**Crystals that contain oxygen: computed band gap, mean nearest-neighbour distance and bulk modulus**

The calculations covered 14 crystals that contain oxygen. They were done in the unnamed plane-wave code with PBE. The table records the band gap, mean nearest-neighbour distance and bulk modulus for each.

| crystal | structure | band gap (eV) | mean nearest-neighbour distance (Å) | bulk modulus (GPa) |
|---|---|---|---|---|
| SrSn2PbO6 | P4/mmm | 1.1 | 2.2243 | 144 |
| La2YScO6 | Pm | 3.5 | 2.1546 | 58 |
| HfCd2O4 | Pbam | 1.4 | 2.1466 | 92 |
| Sr2HfFeO6 | Fm-3m | 0.0 | 2.0904 | 168 |
| ZnCdSn2O6 | R3 | 1.1 | 2.0823 | 126 |
| HfO2 | P4_2/nmc | 4.7 | 2.0695 | 176 |
| ZnCdGeO4 | Pmma | 0.6 | 1.9747 | 141 |
| ZnCuO2 | P3m1 | 0.0 | 1.9739 | 128 |
| LuTaO4 | C2/c | 4.1 | 1.9658 | 155 |
| Al3GaIn4O12 | R3 | 2.2 | 1.9626 | 166 |
| AlGaTeO6 | P-42_1m | 1.3 | 1.9329 | 188 |
| Si2GeSnO8 | Pm | 2.0 | 1.8505 | 224 |
| Ca2CrWO8 | I-4m2 | 2.8 | 1.8364 | 69 |
| CaAl2Ga2O7 | P-1 | 3.2 | 1.8286 | 108 |

Bulk modulus and mean nearest-neighbour distance showed no clear relation in this table. The bulk modulus ranged from 58 GPa for La2YScO6 to 224 GPa for Si2GeSnO8.